### Computed density and Young's modulus of crystals that contain tantalum

For 9 crystals that contain tantalum, the density and Young's modulus were computed with SIESTA using vdW-DF. The values are collected in the table below.

| crystal | structure | density (g/cm³) | Young's modulus (GPa) |
|---|---|---|---|
| MgTaO3 | cubic perovskite | 6.5 | 111 |
| TaCdO3 | cubic perovskite | 8.5 | 163 |
| TaZnO3 | cubic perovskite | 7.6 | 171 |
| HfTaC2 | P-4m2 | 10.4 | 183 |
| TaHgO3 | cubic perovskite | 10.7 | 183 |
| LiTaO3 | R3c | 7.0 | 185 |
| Li2TaNbO6 | R-3 | 5.7 | 230 |
| KTaO3 | cubic perovskite | 6.7 | 300 |
| TaCo3 | Cu3Au type | 11.9 | 310 |

The highest Young's modulus in the table, 310 GPa, belongs to TaCo3, whereas MgTaO3 has the lowest, 111 GPa. No clear relation between density and Young's modulus emerges from this table. In the series TaZnO3 171 GPa, TaCdO3 163 GPa, TaHgO3 183 GPa, one element is replaced at each step by the next member down its group, but the Young's modulus does not change in one direction throughout.